Films with (110) faces: work function, surface energy and density of states near the Fermi level

Below, 6 films with (110) faces are listed together with their work function, surface energy and density of states near the Fermi level. All values were obtained from calculations with PBE in CP2K 2026.2.

```
crystal        crystal structure    film  work function (eV)  surface energy (J/m²)  DOS within 0.2 eV of the Fermi level (states/eV per atom)
TiAl(110)                 P4/mmm   6.0 Å                 4.1                   1.71                                                      1.264
BaHfZn2(110)              P4/mmm   7.5 Å                 2.8                   0.63                                                      0.996
TaAlNiRu(110)               P4mm  10.7 Å                 4.6                   1.91                                                      0.865
Mo(110)                      bcc  17.9 Å                 4.8                   2.97                                                      0.770
HfRu(110)              CsCl type  13.8 Å                 4.4                   2.34                                                      0.543
LiPd(110)              CsCl type  10.4 Å                 3.9                   1.02                                                      0.380
```

Crystals with a larger work function tend to have a higher surface energy as well. The tendency is not followed by TaAlNiRu(110) and HfRu(110). Although the work function of TaAlNiRu(110) is larger (4.6 eV against 4.4 eV), its surface energy is lower than that of HfRu(110) (1.91 J/m² against 2.34 J/m²). The surface energy ranges from 0.63 J/m² for BaHfZn2(110) to 2.97 J/m² for Mo(110).